## Crystals that contain titanium: longitudinal speed of sound and formation energy

Calculations with PET-OMat-S in UPET provide the longitudinal speed of sound and formation energy of the 10 crystals that contain titanium gathered in the table below. The mean atomic mass in the table is not a result of the calculations but follows directly from the chemical formula.

<table>
<tr><th>crystal</th><th>structure</th><th>longitudinal speed of sound (km/s)</th><th>formation energy (eV/atom)</th><th>mean atomic mass (u)</th></tr>
<tr><td>Ti2NiPdSi4</td><td>Pm</td><td>6.146</td><td>-0.4439</td><td>46.65</td></tr>
<tr><td>Ti2AuPt</td><td>P4/mmm</td><td>4.380</td><td>-0.6440</td><td>121.95</td></tr>
<tr><td>TiCo4Mo</td><td>Pmma</td><td>6.206</td><td>-0.1357</td><td>63.26</td></tr>
<tr><td>TiWCN</td><td>R3m</td><td>6.705</td><td>-0.6983</td><td>64.43</td></tr>
<tr><td>TiTaAl2C4</td><td>C2/m</td><td>7.350</td><td>-0.1359</td><td>41.35</td></tr>
<tr><td>TiSi3C4</td><td>P3m1</td><td>10.075</td><td>-0.1679</td><td>22.52</td></tr>
<tr><td>HfTiB2</td><td>P2_1/m</td><td>6.718</td><td>-0.7484</td><td>61.99</td></tr>
<tr><td>Ti2Al5Ag</td><td>P2</td><td>5.633</td><td>-0.1560</td><td>42.31</td></tr>
<tr><td>Ti3CN2</td><td>C2/m</td><td>9.742</td><td>-1.5068</td><td>30.60</td></tr>
<tr><td>Y2TiGe2</td><td>P4/mbm</td><td>5.269</td><td>-0.7322</td><td>74.19</td></tr>
</table>

Comparing the mean atomic mass with the longitudinal speed of sound, one finds that a higher mean atomic mass goes with a lower longitudinal speed of sound in most of the table. A departure from this tendency is seen for TiWCN and Ti2Al5Ag. Of the two, TiWCN has the higher mean atomic mass, 64.43 u compared with 42.31 u, whereas its longitudinal speed of sound, 6.705 km/s, is higher than the 5.633 km/s of Ti2Al5Ag. Of the crystals listed, TiSi3C4 has the highest longitudinal speed of sound, 10.075 km/s, and Ti2AuPt the lowest, at 4.380 km/s.